This table gives calculated surface energy, band gap, mean nearest-neighbour distance and work function for 15 films that contain zinc. The calculations used PBEsol and were run in VASP 6.6.1.

```
crystal,crystal structure,film,surface energy (J/m²),band gap (eV),mean nearest-neighbour distance (Å),work function (eV)
ZnCuO2(11-20),P3m1,4.8 Å,0.965,0.0,1.863,5.55
K2Zn6O7(110),P4_2/mnm,7.7 Å,0.986,0.0,1.993,3.53
CeZnSbO(100),P4/nmm,4.1 Å,0.716,0.0,2.419,3.58
ZnCu6(11-20),R-3m,5.1 Å,1.746,0.0,2.450,4.47
ZnAlPd(110),half-Heusler,8.3 Å,1.193,0.0,2.488,4.11
ZnCu(110),CsCl type,10.3 Å,1.383,0.0,2.503,4.79
ZnNiSn2(10-10),P-3m1,10.8 Å,0.950,0.0,2.526,4.39
ZnCoTe2(10-10),P-3m1,10.9 Å,0.372,0.0,2.579,4.71
LiZn3(0001),P6_3/mmc,8.6 Å,0.921,0.0,2.665,4.19
ZnAl2(10-10),CdI2 type,12.1 Å,0.995,0.0,2.704,4.29
LaZn2(110),Imma,3.9 Å,1.220,0.0,2.711,3.05
YZnPt(110),I4mm,9.9 Å,0.967,0.0,2.713,3.59
Ti2Zn(001),I4/mmm,21.4 Å,2.511,0.0,2.718,4.12
Zn2Al3(010),Immm,21.3 Å,1.054,0.0,2.763,4.11
Ho2ZnPd(110),P4/mmm,5.0 Å,0.970,0.0,2.835,3.06
```

Knowing the mean nearest-neighbour distance of a crystal in this table gives little indication of its surface energy.